### Change in volume per atom, distance to the site's neighbours and substitution energy of chlorine-doped crystals

The change in volume per atom, distance to the site's neighbours and substitution energy shown below were not measured but calculated, with MACE-MPA-0 in MACE, for 12 chlorine-doped crystals.

| crystal | crystal structure | defect | change in volume (%) | mean distance to neighbours (Å) | substitution energy (eV) |
|---|---|---|---|---|---|
| BaCu2Se2 | I4/mmm | Cl-doped, cell of 25 atoms | 3.9 | 3.2233 | -0.38 |
| Al2S3 | P6_1 | Cl-doped, cell of 30 atoms | 0.2 | 2.6762 | -0.20 |
| Nb2CN | P-6m2 | Cl-doped, cell of 48 atoms | 1.5 | 2.3994 | 0.73 |
| ZrSO | P2_13 | Cl-doped, cell of 24 atoms | 0.1 | 2.9266 | -0.15 |
| Hf2CN | C2/m | Cl-doped, cell of 32 atoms | 2.3 | 2.4950 | 2.39 |
| Be3Cd2TeS4 | R3m | Cl-doped, cell of 30 atoms | 1.7 | 2.6046 | 0.59 |
| Mg2InCuS4 | I-42m | Cl-doped, cell of 32 atoms | 1.0 | 2.8286 | 0.06 |
| ZnS | wurtzite | Cl-doped, cell of 36 atoms | 0.2 | 2.5864 | -0.01 |
| HgSe | zinc blende | Cl-doped, cell of 32 atoms | 1.2 | 2.9747 | -0.47 |
| ScAl2InO6 | P-3m1 | Cl-doped, cell of 40 atoms | 3.3 | 2.2428 | 4.21 |
| Mg2ZnCd2S5 | Imm2 | Cl-doped, cell of 30 atoms | 0.7 | 2.7458 | -0.01 |
| InAs | zinc blende | Cl-doped, cell of 32 atoms | 0.9 | 2.8928 | 0.12 |

Of all the crystals listed, Cl-doped BaCu2Se2 has the largest distance to the site's neighbours (3.2233 Å) and Cl-doped ScAl2InO6 the smallest (2.2428 Å). In most cases, the crystal with the larger distance to the site's neighbours of a pair is also the one whose substitution energy is lower, so one property tends to fall as the other rises. An exception can be found in Cl-doped InAs and Cl-doped Al2S3. With 2.8928 Å, Cl-doped InAs has a larger distance to the site's neighbours than Cl-doped Al2S3 with 2.6762 Å, yet its substitution energy (0.12 eV) is higher than the substitution energy of Cl-doped Al2S3 (-0.20 eV).

The defects considered are neutral, and each energy is given for atoms that are exchanged with the pure elements.